### Calculated minimum optical phonon frequency and mean nearest-neighbour distance for crystals of space group P3m1

This table collects calculated minimum optical phonon frequency and mean nearest-neighbour distance for 17 crystals of space group P3m1. The method throughout is PBEsol, and the program is VASP.

```
crystal	min. optical phonon at Γ (cm⁻¹)	mean nearest-neighbour distance (Å)
Ag2BrCl	13	2.5753
Hg2PCl	15	2.5368
Zn2CdHgS4	29	2.3763
ZnCd3Se2S2	30	2.4894
Ga6Sb2AsP3	35	2.4172
Mg3CdS4	41	2.4555
Ca2BiI	47	3.1141
InAg2Au	47	2.8777
Si11Sn	48	2.3753
HfCdN2	64	2.1658
MgSiP2	66	2.2735
CuInS2	71	2.3263
AlGa2P2N	81	2.1566
Si2PbC3	103	1.9258
Si2C	117	1.9609
MgGePN	136	2.0167
NbMoSiC	175	2.2918
```

The minimum optical phonon frequency ranges from 13 cm⁻¹ for Ag2BrCl to 175 cm⁻¹ for NbMoSiC. As a rule, crystals with a larger mean nearest-neighbour distance have a lower minimum optical phonon frequency, though the tendency is not strict. Ca2BiI and Zn2CdHgS4 show an exception. The mean nearest-neighbour distance is larger for Ca2BiI (3.1141 Å, against 2.3763 Å for Zn2CdHgS4), yet the minimum optical phonon frequency of Ca2BiI is higher: 47 cm⁻¹ against 29 cm⁻¹. InAg2Au and ZnCd3Se2S2 likewise go against the tendency. Of the two, InAg2Au has the larger mean nearest-neighbour distance (2.8777 Å, compared with 2.4894 Å for ZnCd3Se2S2), and still its minimum optical phonon frequency of 47 cm⁻¹ is higher than the 30 cm⁻¹ of ZnCd3Se2S2. MgSiP2 and NbMoSiC have nearly the same mean nearest-neighbour distance (2.2735 Å and 2.2918 Å), but clearly different minimum optical phonon frequencies: 66 cm⁻¹ and 175 cm⁻¹.

Calculations of this kind do not show whether all of these crystals can be made. Some of them exist only on paper.